### Worked example: maximum shift of a host atom, outward shift of the neighbours and defect formation energy of point defects in crystals that contain nitrogen

We start from a table of 12 point defects in crystals that contain nitrogen. For each one it gives the maximum shift of a host atom, outward shift of the neighbours and defect formation energy, as calculated with SevenNet-l3i5 in SevenNet.

| crystal | crystal structure | defect | max. shift of a host atom (Å) | mean outward shift of neighbours (Å) | defect formation energy (eV) |
|---|---|---|---|---|---|
| GaInN2 | R3m | N vacancy (next to 3 Ga and 1 In), cell of 27 atoms | 0.28 | 0.1 | 2.77 |
| Sc3ZrN4 | Pm-3m | N vacancy (next to 4 Sc and 2 Zr), cell of 31 atoms | 0.09 | 0.1 | 4.10 |
| Ga2PN | P3m1 | Ga-on-P antisite (site 3 of 3), cell of 36 atoms | 0.24 | 0.1 | 1.60 |
| Sc4AlIn2N7 | R3m | In-on-Sc antisite (site 2 of 4), cell of 42 atoms | 0.06 | 0.0 | 4.76 |
| Sc4In3N7 | C2/m | In-on-Sc antisite (site 1 of 2), cell of 28 atoms | 0.07 | 0.0 | 4.50 |
| ZrTiN2 | P4/mmm | N vacancy (next to 4 Ti and 2 Zr), cell of 31 atoms | 0.03 | 0.0 | 2.61 |
| ZrTaN2 | P-6m2 | Ta-on-Zr antisite, cell of 36 atoms | 0.03 | 0.0 | 1.35 |
| Cu3N | ReO3 type | Cu vacancy, cell of 31 atoms | 0.06 | -0.1 | 0.16 |
| Ga5InN6 | P3m1 | N vacancy (site 5 of 6), cell of 35 atoms | 0.17 | -0.1 | 4.34 |
| SiGe5N8 | Pm | Si-on-Ge antisite (site 2 of 5), cell of 28 atoms | 0.09 | -0.1 | -2.35 |
| GaN | wurtzite | N vacancy, cell of 35 atoms | 0.23 | -0.1 | 4.69 |
| Cu4HN | P-42m | N vacancy, +1.2% biaxial strain in the (001) plane, cell of 23 atoms | 0.33 | -0.3 | -1.98 |

Knowing the maximum shift of a host atom of a crystal here tells us little about its outward shift of the neighbours. Averaged over the 4 crystals that contain gallium, the maximum shift of a host atom is 0.23 Å, against 0.10 Å for the remaining crystals.

Each defect is neutral, and its energy is taken relative to the pure elements with which atoms are exchanged.